For 19 crystals of space group C2, we collect here the band gap and effective electron mass as obtained from PBEsol calculations carried out in SIESTA 5.4.2.

| crystal | band gap (eV) | electron mass (mₑ) |
|---|---|---|
| MgV2CdO7 | 2.58 | 2.28 |
| ZrHf2Si2SnO12 | 3.63 | 1.23 |
| BaTi2O5 | 2.07 | 0.98 |
| Si3GeO8 | 4.67 | 0.78 |
| Hf3Si3N8 | 1.68 | 0.62 |
| SiGe3O8 | 3.76 | 0.61 |
| LaYSi2O7 | 4.71 | 0.56 |
| ScGa2InB4N8 | 2.50 | 0.49 |
| Li4Al3GaO8 | 4.07 | 0.46 |
| LuInSi2O7 | 3.38 | 0.45 |
| Li4AlGa3O8 | 3.40 | 0.42 |
| Y2Sc2AlInN6 | 0.93 | 0.37 |
| ZrSi2Ge3N8 | 1.66 | 0.35 |
| HfSi2Ge3N8 | 1.74 | 0.35 |
| Si2Ge3SnN8 | 1.95 | 0.29 |
| ZnHg2Te3 | 0.30 | 0.25 |
| Mg4Hg2Te4SeS | 1.13 | 0.12 |
| Zn2GaIn3Te8 | 0.86 | 0.09 |
| In2Ag2TeS3 | 0.31 | 0.06 |

In terms of band gap, the table spans from ZnHg2Te3, at 0.30 eV, up to LaYSi2O7, at 4.71 eV. Crystals with a larger band gap tend to have a larger effective electron mass as well. Not every pair follows this pattern. Although LaYSi2O7 has a larger band gap than MgV2CdO7, 4.71 eV versus 2.58 eV, its effective electron mass of 0.56 mₑ is smaller than that of MgV2CdO7, which is 2.28 mₑ. For the 9 entries that contain oxygen, the mean band gap comes to 3.59 eV. The other entries average 1.31 eV.